This table summarizes lattice parameter c and minimum optical phonon frequency of 11 crystals of space group Cc, as computed at the r2SCAN level with the unnamed code.

| crystal | c (Å) | min. optical phonon at Γ (cm⁻¹) |
|---|---|---|
| TiGeN2O | 5.241 | 135 |
| BeCd2Se3 | 6.978 | 43 |
| Al2S3 | 7.036 | 88 |
| Ga2S3 | 7.059 | 74 |
| Al2TeSeS | 7.202 | 54 |
| Ga2TeSeS | 7.216 | 49 |
| ZnCd2Se3 | 7.283 | 38 |
| Ca2MgS3 | 7.320 | 54 |
| MgCd2Se3 | 7.438 | 37 |
| Ca2MgSe3 | 7.660 | 38 |
| Ca2MgTe3 | 8.292 | 28 |

We find the lowest minimum optical phonon frequency for Ca2MgTe3, 28 cm⁻¹, and the highest for TiGeN2O, 135 cm⁻¹. A higher minimum optical phonon frequency mostly goes with a smaller lattice parameter c, though not in every case. This does not hold for Al2TeSeS and BeCd2Se3: Al2TeSeS has the higher minimum optical phonon frequency (54 cm⁻¹ against 43 cm⁻¹), but its lattice parameter c is larger (7.202 Å against 6.978 Å). Down the group in the series Ca2MgS3 54 cm⁻¹, Ca2MgSe3 38 cm⁻¹, Ca2MgTe3 28 cm⁻¹, minimum optical phonon frequency falls at each step.